What follows is a table of elastic constant C11, minimum optical phonon frequency and Young's modulus for 14 crystals that contain copper, computed with PBEsol in VASP.

| crystal | structure | C11 (GPa) | min. optical phonon at Γ (cm⁻¹) | Young's modulus (GPa) |
|---|---|---|---|---|
| CuBO2 | I-42d | 328.18 | 107 | 207.22 |
| YCuAs2 | P4/nmm | 186.64 | 79 | 145.50 |
| Al3Cu2 | P-3m1 | 186.92 | 124 | 130.32 |
| InCu4Au | F-43m | 180.70 | 74 | 115.00 |
| Sr2NiCuAs2 | P-6m2 | 148.72 | 77 | 103.17 |
| Cu2ZnSnS4 | I-42m | 103.26 | 70 | 80.92 |
| GaCuAg | P3m1 | 150.61 | 71 | 77.23 |
| Al3CuAg | P3m1 | 151.99 | 95 | 76.89 |
| CdCu2SiSe4 | I-42m | 93.14 | 43 | 67.57 |
| Al2CuAgSe4 | I-4 | 87.78 | 40 | 62.42 |
| TlCu2Se2 | I4/mmm | 82.57 | 40 | 52.13 |
| ScGaCu2S4 | I-42m | 101.75 | 68 | 46.38 |
| K3Cu3As2 | R-3m | 47.36 | 68 | 34.55 |
| NaCu3O2 | R-3m | 96.30 | 67 | 19.28 |

With an elastic constant C11 of 186.64 GPa, YCuAs2 is very close to Al3Cu2 at 186.92 GPa. Even so, the minimum optical phonon frequency of YCuAs2 is 79 cm⁻¹, clearly apart from the 124 cm⁻¹ of Al3Cu2. As a rough guide, the crystals whose elastic constant C11 is higher are mostly also the ones whose minimum optical phonon frequency is higher. An example that does not fit is CdCu2SiSe4, whose elastic constant C11 of 93.14 GPa is higher than the 47.36 GPa of K3Cu3As2, while its minimum optical phonon frequency, at 43 cm⁻¹, is lower than the 68 cm⁻¹ of K3Cu3As2. The 3 crystals that contain selenium have a mean minimum optical phonon frequency of 41 cm⁻¹, the others one of 82 cm⁻¹.